## Point defects in crystals that contain aluminium compared by outward shift of the neighbours and maximum shift of a host atom

Below you'll find outward shift of the neighbours and maximum shift of a host atom for 11 point defects in crystals that contain aluminium. These are calculated values (PBEsol, run in VASP).

```
crystal	crystal structure	defect	mean outward shift of neighbours (Å)	max. shift of a host atom (Å)
AlGa2InSb4	Pmm2	Al-on-Ga antisite (site 1 of 2), −2.25% biaxial strain in the (100) plane, cell of 32 atoms	0.015	0.016
AlCu3	Pmmm	Cu vacancy (next to 4 Al and 8 Cu), cell of 31 atoms	-0.025	0.072
Al2GaN3	P-3m1	N vacancy (next to 3 Al and 3 Ga), cell of 23 atoms	-0.019	0.086
Al3AsP2	P3m1	P-on-Al antisite (next to 4 P), cell of 24 atoms	-0.021	0.104
AlIr	CsCl type	Ir vacancy, cell of 31 atoms	-0.122	0.122
NbAlCuRu	Pmmm	Ru vacancy, cell of 31 atoms	-0.077	0.145
GaAlN2	Pm	Ga vacancy (site 4 of 4), cell of 31 atoms	0.181	0.207
Al3Ga3AsP5	P3m1	P vacancy (site 5 of 5), cell of 35 atoms	-0.233	0.338
AlIn3SbP3	R3m	Al vacancy, cell of 31 atoms	-0.089	0.538
AlGaInAs3	Cm	Al vacancy (site 2 of 2), cell of 23 atoms	-0.262	0.622
AlGaSbAs	Pm	As vacancy (site 2 of 2), cell of 31 atoms	-0.182	1.270
```

Broadly, the crystals with a larger maximum shift of a host atom are the ones with a smaller outward shift of the neighbours, though there are exceptions. The Ga vacancy in GaAlN2 and the Cu vacancy in AlCu3 go against it. The maximum shift of a host atom of the Ga vacancy in GaAlN2 is larger than that of the Cu vacancy in AlCu3 (0.207 Å and 0.072 Å), but the outward shift of the neighbours of the Ga vacancy in GaAlN2 is larger: 0.181 Å compared with -0.025 Å. The largest maximum shift of a host atom here belongs to the As vacancy in AlGaSbAs, at 1.270 Å. The smallest maximum shift of a host atom belongs to the Al-on-Ga antisite in AlGa2InSb4, at 0.016 Å. The 4 crystals that contain arsenic have a mean maximum shift of a host atom of 0.584 Å. The rest come to 0.169 Å.